We calculated the effective hole mass and band gap of 8 crystals of 5 elements with PBE. The calculations used VASP. The table gives the results. We used structures relaxed with PBEsol. The column for mean atomic mass is derived from the formula rather than calculated.

```
crystal,structure,hole mass (mₑ),mean atomic mass (u),band gap (eV)
ScInSiGeO7,P1,2.06,33.86,3.4
MgTiCdSnO6,R3,1.41,39.93,2.6
YSc3GaInN6,Cm,0.61,41.03,1.1
Ba2Sr3Ta2Nb2O15,P3m1,1.44,55.22,3.2
Cs2Ag2SiGeO6,C2,1.16,56.52,1.6
AlGaIn4As4P2,P1,0.09,76.47,0.4
Ge2Sn2TeSeS2,P1,0.71,81.67,0.3
Mg2Ag4SiGeTe8,C2,0.18,100.10,0.4
```

Band gap and effective hole mass mostly rise together. A larger band gap usually comes with a larger effective hole mass. An exception is AlGaIn4As4P2. Its band gap of 0.4 eV is larger than the 0.3 eV of Ge2Sn2TeSeS2. Its effective hole mass of 0.09 mₑ is smaller than the 0.71 mₑ of Ge2Sn2TeSeS2.